Let me start with what is in the table: 17 point defects in crystals that contain gallium and their maximum gap near the Fermi level and change in volume per atom, each value from a VASP calculation with PBEsol.

```
crystal	crystal structure	defect	max. gap near the Fermi level (eV)	change in volume (%)
AlGaO3	Cm	25% Pb	1.431	8.0
InGaZnO4	R3m	Sn-doped, cell of 28 atoms	0.780	3.7
Al2Ga2InN5	Cm	20% C	0.782	2.8
AlGaIn2O6	P-6m2	5.56% F	1.589	2.4
Al5GaSb6	Pm	Sn-doped, cell of 24 atoms	0.248	2.2
Al3GaO6	R3	In-doped, cell of 40 atoms	4.399	1.9
Al2Ga4As5P	P3m1	In-doped, cell of 36 atoms	0.662	1.3
Al2GaN3	Cm	Ge-doped, cell of 36 atoms	3.045	1.1
GaInP2	R3m	Sn-doped, cell of 32 atoms	0.654	0.8
Al2GaInP4	P3m1	6.25% Si	0.952	0.7
GaN	Cmc2_1	6.25% C, −1.5% biaxial strain in the (11-20) plane	1.943	0.4
GaP	wurtzite	12.5% Zn	1.204	-0.6
GaIn3O6	R3	Zn-doped, cell of 40 atoms	1.300	-0.9
Al2GaIn4P7	R3m	8.33% Zn	0.604	-1.4
Sc3Al2GaN6	Cm	8.33% O	1.605	-1.8
Ga2InN3	Cmc2_1	Al-doped, cell of 24 atoms	1.163	-3.1
GaPbBO4	Pnma	Si-doped, cell of 28 atoms	2.522	-5.2
```

Nothing in the table has a maximum gap near the Fermi level above that of In-doped Al3GaO6, 4.399 eV, or below that of Sn-doped Al5GaSb6, 0.248 eV. Here the maximum gap near the Fermi level doesn't say much about the change in volume per atom, and the two don't line up in any clear way.